Ionisation energy, band gap and electron affinity of films with (110) faces

This table covers 12 films with (110) faces. The columns give ionisation energy, band gap and electron affinity, calculated with AM05 using SIESTA 5.4.2. The crystal structures were relaxed beforehand with PBEsol.

| crystal | crystal structure | film | ionisation energy (eV) | band gap (eV) | electron affinity (eV) |
|---|---|---|---|---|---|
| SiC(110) | zinc blende | 10.8 Å, H-capped | 5.0 | 1.68 | 3.3 |
| YScN2(110) | P4/mmm | 4.7 Å | 2.5 | 0.24 | 2.2 |
| SnSe(110) | – | 8 Å, Se at the surface | 4.5 | 0.70 | 3.8 |
| Sn2SeS(110) | – | 8 Å, S at the surface | 4.4 | 0.72 | 3.7 |
| SiGe(110) | zinc blende | 13.7 Å, H-capped | 4.3 | 0.95 | 3.4 |
| NaC(110) | I4_1/acd | 11.8 Å | 4.6 | 3.27 | 1.3 |
| HfNF(110) | half-Heusler | 12.7 Å | 4.8 | 3.34 | 1.5 |
| ScN(110) | rock salt | 9.5 Å | 2.9 | 0.31 | 2.6 |
| GeO2(110) | rutile | 15.7 Å | 7.6 | 1.29 | 6.3 |
| Pb3Te2Se(110) | I4/mmm | 9.5 Å | 4.4 | 0.72 | 3.7 |
| LiAlH4(110) | P-43m | 14.2 Å | 6.6 | 3.38 | 3.2 |
| Lu2Si2O7(110) | C2/m | 10.6 Å | 6.5 | 4.27 | 2.2 |

The ionisation energy and the band gap tend to rise together. The tendency does not hold for SnSe(110) and SiGe(110). SnSe(110) has a higher ionisation energy (4.5 eV vs. 4.3 eV). Its band gap is nonetheless smaller (0.70 eV vs. 0.95 eV).

The mean ionisation energy is 3.4 eV among the 3 crystals that contain nitrogen. It is 5.3 eV among the others. Of all entries, GeO2(110) has the highest ionisation energy (7.6 eV). YScN2(110) has the lowest (2.5 eV).